## Table of longitudinal speed of sound and mean nearest-neighbour distance: crystals of space group R-3m

The table below gives the longitudinal speed of sound and mean nearest-neighbour distance of 11 crystals of space group R-3m. All values were calculated with SevenNet-l3i5 in SevenNet.

| crystal | longitudinal speed of sound (km/s) | mean nearest-neighbour distance (Å) |
|---|---|---|
| Pb2SeS | 3.21 | 3.0387 |
| KBiF4 | 3.70 | 2.3989 |
| NaTaP2 | 4.30 | 2.6227 |
| Gd2SeO | 4.40 | 2.6176 |
| Na2HCl | 4.70 | 2.6514 |
| Zr3Hf2O10 | 6.87 | 2.2047 |
| Nb5C2N3 | 7.29 | 2.2092 |
| MgGeO2 | 7.51 | 2.2023 |
| Mg5Zn2O7 | 7.62 | 2.1309 |
| Zr4TiO10 | 7.78 | 2.1688 |
| SiGe5N8 | 8.49 | 1.9295 |

In most cases, the crystals with a higher longitudinal speed of sound are those with a smaller mean nearest-neighbour distance. One exception is Na2HCl. Its longitudinal speed of sound is higher than that of KBiF4 (4.70 km/s against 3.70 km/s), and still its mean nearest-neighbour distance, at 2.6514 Å, is larger than that of KBiF4, at 2.3989 Å. The largest mean nearest-neighbour distance in the table belongs to Pb2SeS, at 3.0387 Å. The smallest belongs to SiGe5N8, at 1.9295 Å.